### Formation energies for a set of crystals of space group P4mm

The table lists formation energies for 18 crystals of space group P4mm, calculated with PBE in GPAW. The mean atomic mass is given by the formula rather than calculated.

| crystal | mean atomic mass (u) | formation energy (eV/atom) |
|---|---|---|
| ZnAlPb | 100 | 0.2167 |
| Zr2HgN2 | 82 | −0.7919 |
| ScMoN3 | 37 | −0.6779 |
| NaBiCl2F2 | 57 | −1.8712 |
| SrHfRu2Si2 | 87 | −0.5073 |
| Ba2Pd4As3P | 96 | −0.7572 |
| MnZnAlCu | 53 | −0.1352 |
| Zn2CdSbP | 79 | 0.0664 |
| MnCr3AlGa | 51 | −0.1013 |
| Ca2In2SbAs | 84 | −0.5316 |
| Mg2Zn2Te2SeS | 68 | −0.6435 |
| BaPd2SbP | 101 | −0.7347 |
| ZrHfPb2O6 | 78 | −2.4848 |
| MnFe2Ni8Pt | 69 | −0.1215 |
| SnPbO3 | 75 | −1.3533 |
| La2SbBrF2 | 86 | −2.5983 |
| MnFeNi9Pt | 70 | −0.0791 |
| Al7Cu3Ir2Ru2 | 69 | −0.5560 |

The highest formation energy belongs to ZnAlPb, at 0.2167 eV/atom, and the lowest formation energy to La2SbBrF2, at −2.5983 eV/atom. No pattern connecting mean atomic mass and formation energy emerges from this table.